PBEsol calculations in GPAW 26.7.0 give the surface energy and work function of the 8 films with (110) faces that contain tellurium listed here.

| crystal | crystal structure | film | surface energy (J/m²) | work function (eV) |
|---|---|---|---|---|
| GeBiTe2(110) | P2/m | 6.2 Å | 0.216 | 4.3 |
| TeSe(110) | P4/mmm | 8.6 Å | 0.221 | 4.5 |
| GaSnTe2(110) | P4/mmm | 15.2 Å | 0.233 | 4.6 |
| TiWTe8(110) | P422 | 9.1 Å | 0.243 | 4.0 |
| InPbTe2(110) | P4/mmm | 9.5 Å | 0.244 | 4.4 |
| NbBiTe4(110) | Imma | 11.4 Å | 0.246 | 5.0 |
| NbTe4(110) | P4/mcc | 18.4 Å | 0.281 | 4.1 |
| ReTe2(110) | Pa-3 | 6.9 Å | 1.148 | 4.5 |

The largest work function in the table belongs to NbBiTe4(110), 5.0 eV, the smallest to TiWTe8(110), 4.0 eV. Here the work function says little about the surface energy.